### Table of maximum shift of a host atom, gap between filled and empty levels, defect formation energy and outward shift of the neighbours: point defects in crystals that contain magnesium

The table below gives the maximum shift of a host atom, gap between filled and empty levels, defect formation energy and outward shift of the neighbours of 8 point defects in crystals that contain magnesium. All values were calculated with PBE in the unnamed code.

```
crystal,crystal structure,defect,max. shift of a host atom (Å),gap between filled and empty levels (eV),defect formation energy (eV),mean outward shift of neighbours (Å)
MgF2,rutile,"F vacancy, cell of 23 atoms",0.023,0.5,1.464,0.011
Mg3Zn5O8,Cm,"Mg-on-Zn antisite (site 2 of 4), cell of 32 atoms",0.025,1.7,-2.405,-0.015
MgZn3O4,Cm,"O vacancy (site 4 of 8), cell of 31 atoms",0.157,1.2,4.235,-0.090
MgS,rock salt,"Mg vacancy, cell of 31 atoms",0.074,0.0,5.270,0.074
MgZnO2,P3m1,"Zn-on-Mg antisite, cell of 36 atoms",0.026,1.6,2.396,0.015
MgCd2Te2S,I-4m2,"Cd vacancy, cell of 29 atoms",0.832,0.9,2.698,-0.327
Mg2Zn5O7,R3m,"O vacancy (site 6 of 7), cell of 41 atoms",0.166,0.7,4.203,-0.120
MgCdS2,P3m1,"Cd vacancy, cell of 35 atoms",0.129,0.0,4.234,-0.012
```

There is a tendency for the outward shift of the neighbours to be smaller when the maximum shift of a host atom is larger. One exception is the Mg vacancy in MgS. Its maximum shift of a host atom is larger than that of the F vacancy in MgF2 (0.074 Å against 0.023 Å), and still its outward shift of the neighbours, at 0.074 Å, is larger than that of the F vacancy in MgF2, at 0.011 Å. The mean maximum shift of a host atom is 0.345 Å for the 3 crystals that contain sulfur and 0.079 Å for all others.